Using SevenNet-0 in SevenNet 0.13.0, we calculated the change in volume per atom, distance to the site's neighbours and substitution energy of 11 nitrogen-doped crystals, and the results are collected in the table below.

```
crystal     crystal structure                                                             defect  change in volume (%)  mean distance to neighbours (Å)  substitution energy (eV)
Zr2CS                P6_3/mmc                                          N-doped, cell of 32 atoms                 −0.26                             2.33                    −1.124
SnSO                    P2_13                                          N-doped, cell of 48 atoms                 −0.20                             2.08                     3.409
SrCu2O3                  Cmmm                                          N-doped, cell of 36 atoms                  0.00                             1.90                     3.345
Mg2ZnO3                 P-3m1  N-doped, +3% biaxial strain in the (0001) plane, cell of 24 atoms                  0.07                             2.14                     4.425
IrO2                 P4_2/mnm                                          N-doped, cell of 24 atoms                  0.12                             1.94                     2.988
CuBiTeO                P4/nmm                                          N-doped, cell of 32 atoms                  0.52                             2.31                     2.648
MgSb2O6              P4_2/mnm                                          N-doped, cell of 36 atoms                  0.74                             2.09                     4.666
GeO2                 P4_12_12                                          N-doped, cell of 24 atoms                  0.90                             1.83                     4.650
Al3GaO6                    Cm                                          N-doped, cell of 40 atoms                  1.11                             1.99                     5.182
YTaO4                    P2/c                                          N-doped, cell of 24 atoms                  1.14                             1.99                     4.941
ZrTi2Pb3O9               P4mm                                          N-doped, cell of 30 atoms                  1.91                             1.76                     4.256
```

As a loose trend, the change in volume per atom is larger in those crystals whose substitution energy is higher. The trend is not without exceptions. The substitution energy of N-doped SnSO is higher than that of N-doped CuBiTeO, 3.409 eV compared with 2.648 eV, but the change in volume per atom of N-doped SnSO is smaller: −0.20 % against 0.52 %. N-doped ZrTi2Pb3O9 has the largest change in volume per atom in the table, 1.91 %, and N-doped Zr2CS the smallest change in volume per atom, −0.26 %.